### Calculated minimum direct gap and mean nearest-neighbour distance of crystals that contain magnesium

This table holds the minimum direct gap and mean nearest-neighbour distance that I calculated for 18 crystals that contain magnesium. The calculations were done with rSCAN in GPAW. Unlike the other values, the mean atomic mass follows from the formula alone.

| crystal | structure | minimum direct gap (eV) | mean nearest-neighbour distance (Å) | mean atomic mass (u) |
|---|---|---|---|---|
| MgSnPbTe3 | P3m1 | 0.825 | 3.11 | 122.17 |
| MgZn2Pb3Te6 | P3m1 | 0.868 | 2.85 | 128.52 |
| Mg2Ge | antifluorite | 1.607 | 2.76 | 40.41 |
| MgHgTeSe | R3m | 0.710 | 2.70 | 107.87 |
| MgS | rock salt | 4.604 | 2.60 | 28.18 |
| MgSe2 | Pa-3 | 2.163 | 2.49 | 60.75 |
| MgCdS2 | P3m1 | 2.451 | 2.47 | 50.21 |
| MgZnS2 | P3m1 | 3.041 | 2.36 | 38.45 |
| MgZn2S3 | P3m1 | 2.902 | 2.34 | 41.87 |
| MgO | CsCl type | 4.540 | 2.27 | 20.15 |
| Ba2MgWO6 | Fm-3m | 3.382 | 2.14 | 57.88 |
| Ba2MgTeO6 | Fm-3m | 2.977 | 2.14 | 52.26 |
| MgO | rock salt | 5.698 | 2.10 | 20.15 |
| MgO | zinc blende | 4.342 | 1.98 | 20.15 |
| MgZnO2 | P3m1 | 2.132 | 1.97 | 30.42 |
| MgZn2O3 | P3m1 | 1.785 | 1.97 | 33.84 |
| MgO | P4_2/mnm | 4.171 | 1.95 | 20.15 |
| MgH4Cl2O2 | C2/m | 6.110 | 1.37 | 14.58 |

Of all the crystals, MgSnPbTe3 has the largest mean nearest-neighbour distance, at 3.11 Å, and MgH4Cl2O2 has the smallest, at 1.37 Å. As a rule, the mean nearest-neighbour distance is larger where the mean atomic mass is higher, though not in every case. An exception is Ba2MgWO6: its mean atomic mass (57.88 u) is higher than that of MgS (28.18 u), yet its mean nearest-neighbour distance (2.14 Å) is smaller than that of MgS (2.60 Å).